### Crystals of space group R-3m that contain selenium and their calculated lattice parameter a and band gap

This table holds calculated values of the lattice parameter a and band gap for 7 crystals of space group R-3m that contain selenium, obtained with r2SCAN+D3(BJ) in GPAW 26.7.0.

| crystal | a (Å) | band gap (eV) |
|---|---|---|
| Se | 3.42 | 0.0 |
| TaSe2 | 3.48 | 0.0 |
| GeSe2 | 3.58 | 0.0 |
| HfSe2 | 3.75 | 0.7 |
| GaSe | 3.77 | 1.3 |
| Bi2Se3 | 4.14 | 0.6 |
| Bi2TeSe2 | 4.23 | 1.0 |

The table shows a general tendency for the lattice parameter a to increase along with the band gap, although not in every case. An exception is HfSe2: its band gap of 0.7 eV is larger than that of Bi2Se3 (0.6 eV), while its lattice parameter a of 3.75 Å is smaller than that of Bi2Se3 (4.14 Å).